Net spin moment per atom, volume per atom and formation energy for a set of crystals of space group C2

For 8 crystals of space group C2, the table gives the net spin moment per atom, volume per atom and formation energy as calculated with PBE+U. The calculations were run in VASP 6.6.1. The mean atomic mass is given by the formula alone, so it is not a calculated result.

| crystal | net moment per atom (μB) | mean atomic mass (u) | volume per atom (Å³) | formation energy (eV/atom) |
|---|---|---|---|---|
| Fe2Pb3O8 | 0.7 | 66 | 15.93 | -1.330 |
| Cs4ZnCo3F12 | 0.5 | 50 | 16.92 | -2.667 |
| Rb2VMo3O12 | 0.1 | 39 | 15.46 | -2.208 |
| SrCrAgF7 | 0.3 | 38 | 14.92 | -2.883 |
| BaVFeF7 | 0.0 | 38 | 14.24 | -3.351 |
| MgMn5O8 | 0.4 | 30 | 11.57 | -2.200 |
| Ca2LiV3O9 | 0.1 | 26 | 11.04 | -2.707 |
| Li5Mn7O12 | 1.2 | 25 | 9.84 | -2.118 |

The smallest net spin moment per atom belongs to BaVFeF7, at 0.0 μB. The largest belongs to Li5Mn7O12, at 1.2 μB. Crystals with a higher formation energy mostly have a larger net spin moment per atom as well. Compare Rb2VMo3O12 and SrCrAgF7: the formation energy is higher for Rb2VMo3O12 (-2.208 eV/atom, against -2.883 eV/atom), but the net spin moment per atom is smaller (0.1 μB, against 0.3 μB). On average, the net spin moment per atom is 0.1 μB for the 3 crystals that contain vanadium and 0.6 μB for the remaining ones.